## Volume per atom, maximum zone-centre phonon frequency without LO shift, density and minimum optical phonon frequency: results for crystals of four elements

We ran MACE-MPA-0 calculations in MACE for 12 crystals of four elements. The table shows the resulting volume per atom, maximum zone-centre phonon frequency without LO shift, density and minimum optical phonon frequency.

```
crystal	volume per atom (Å³)	max. phonon at Γ, no LO shift (cm⁻¹)	density (g/cm³)	min. optical phonon at Γ (cm⁻¹)
Ga2In4Sb3As3 (Amm2)	25.391	166.8	6.5	-47.0
GaAuPd2Sn (P3m1)	19.090	188.5	10.4	44.1
MnFeCo9Pt (P3m1)	11.661	231.8	9.9	80.8
Hf3Ti3Al2Au (Amm2)	18.744	283.7	9.2	57.5
NaAlTeS (Pmm2)	28.826	361.1	3.0	44.6
RbIn2MoF6 (Fm-3m)	20.954	504.7	4.2	-108.5
Mn2CoSnO6 (R3)	11.057	547.7	5.8	115.0
YScGaN3 (I4mm)	12.767	573.9	5.3	-191.2
ZrTa5Ge3C3 (P3m1)	17.438	599.6	9.9	-37.0
Mn2SbAsO6 (R3m)	13.481	604.5	5.0	-210.2
HfAl2PbO6 (I-42m)	10.705	710.0	8.3	-212.4
AlGa4BN6 (P3m1)	10.531	986.4	5.3	-58.2
```

Of all crystals here, AlGa4BN6 has the highest maximum zone-centre phonon frequency without LO shift (986.4 cm⁻¹) and Ga2In4Sb3As3 the lowest maximum zone-centre phonon frequency without LO shift (166.8 cm⁻¹). Crystals with a higher maximum zone-centre phonon frequency without LO shift mostly have a smaller volume per atom. Compare NaAlTeS and GaAuPd2Sn. NaAlTeS has a higher maximum zone-centre phonon frequency without LO shift (361.1 cm⁻¹, against 188.5 cm⁻¹ for GaAuPd2Sn), but a larger volume per atom (28.826 Å³, against 19.090 Å³).

A minus sign in the frequency column marks an imaginary frequency. Such a frequency means that this form of the structure is not stable.